The table lists the maximum atomic spin moment and maximum gap near the Fermi level of 15 point defects in crystals that contain tantalum. All values were calculated with HSE06@PBE in GPAW. The structures come from an earlier relaxation with PBE.

```
crystal,crystal structure,defect,max. spin moment of an atom (μB),max. gap near the Fermi level (eV)
MgTa2O6,P4_2/mnm,"Mo-doped, cell of 36 atoms",0.81,1.8
TaNbO5,Pm,"P-doped, cell of 28 atoms",0.29,1.9
Ba2LaTaO6,R-3,16.7% N,0.27,1.9
LiTaNbAgO6,C2,"Nb interstitial, cell of 31 atoms",0.42,2.1
Sr4TaAlO8,C2/m,12.5% N,0.25,2.3
Lu2TaNbSi4O16,P-4m2,"Si vacancy (site 1 of 3), cell of 23 atoms",0.63,2.6
Ta3SbO10,Pm,10% N,0.32,2.7
LaTaO4,P2_1/c,"Ta vacancy, cell of 23 atoms",0.26,2.8
Y2TaNbO8,C2,12.5% N,0.25,2.8
Li2TaNbO6,R3,"N-doped, cell of 40 atoms",0.26,2.8
LuTaSi2O8,I-4,"Si vacancy (site 1 of 2), cell of 23 atoms",0.44,3.1
Y3TaO7,Cmcm,16.7% Zr,0.49,3.6
LaYTa2O8,P2,6.25% Cl,0.55,3.9
LiTaO3,R-3,12.5% W,0.61,4.0
YTaO4,P2/c,"Y-on-Ta antisite, cell of 24 atoms",0.31,4.2
```

- The maximum gap near the Fermi level and the maximum atomic spin moment show no clear relation in this table.
- At one end of the maximum gap near the Fermi level column stands the Y-on-Ta antisite in YTaO4 with 4.2 eV. At the other end stands Mo-doped MgTa2O6 with 1.8 eV.
- The mean maximum gap near the Fermi level is 3.6 eV for the 4 crystals that contain yttrium and 2.5 eV for all others.